### Density of states near the Fermi level and volume per atom of crystals that contain vanadium

Table entries give the density of states near the Fermi level and volume per atom for 12 crystals that contain vanadium. These values come from WC calculations carried out in GPAW. Unlike the other columns, the mean atomic mass comes from the formula alone.

```
crystal     structure  mean atomic mass (u)  DOS within 0.2 eV of the Fermi level (states/eV per atom)  volume per atom (Å³)
VAlFe2        Heusler                    47                                                       0.11                  11.4
Nb2VC3          P-3m1                    45                                                       0.43                  10.3
NbVN2            Pmm2                    43                                                       0.14                   9.6
VB2            P6/mmm                    24                                                       0.40                   7.7
V2RuMo        Heusler                    75                                                       0.54                  13.6
VMoSi3Ge         Amm2                    51                                                       0.36                  13.5
V3Al            Pm-3n                    45                                                       1.96                  13.6
VPt         CsCl type                   123                                                       1.79                  14.8
VH          rock salt                    26                                                       0.79                   7.5
VN          NiAs type                    32                                                       0.48                   8.5
Ta2VC3          P-3m1                    75                                                       0.40                  10.3
VN        zinc blende                    32                                                       1.08                  10.6
```

The volume per atom ranges from 7.5 Å³ for VH to 14.8 Å³ for VPt. Where the mean atomic mass is higher, the volume per atom is mostly larger too. The tendency does not hold for Ta2VC3 and V3Al: Ta2VC3 has the higher mean atomic mass, 75 u against 45 u, but a smaller volume per atom, 10.3 Å³ against 13.6 Å³.